# Films that contain lithium and their ionisation energy, electron affinity and band gap

For 9 films that contain lithium, the ionisation energy, electron affinity and band gap were calculated with PBEsol. The calculations were run in VASP, and the results are collected in the table below.

```
crystal          crystal structure    film  ionisation energy (eV)  electron affinity (eV)  band gap (eV)
CaLi2GeO4(100)               I-42m  10.3 Å                     7.0                     3.5          3.579
LiNbO3(0001)                   R-3   9.5 Å                     6.8                     2.8          4.036
CaLiAlF6(11-20)               P312  10.0 Å                     8.5                     2.2          6.308
LiAlS2(11-20)                 P3m1   7.5 Å                     6.2                     3.5          2.694
LiGaS2(10-10)                P-3m1  15.3 Å                     6.3                     4.9          1.323
LiBeAs(100)                 P4/nmm   3.7 Å                     3.9                     2.5          1.417
Li3AgPCl(11-20)                R3m   3.5 Å                     3.4                     2.1          1.289
NaLiGa2Te4(100)                I-4   6.8 Å                     5.1                     3.8          1.354
LiH(110)                 rock salt  14.1 Å                     4.3                     1.5          2.772
```

In general, the ionisation energy rises with the band gap, though not in every case. The tendency does not hold for LiH(110) and LiGaS2(10-10): LiH(110) has the larger band gap, 2.772 eV against 1.323 eV, but a lower ionisation energy, 4.3 eV against 6.3 eV. The ionisation energy ranges from 3.4 eV for Li3AgPCl(11-20) to 8.5 eV for CaLiAlF6(11-20).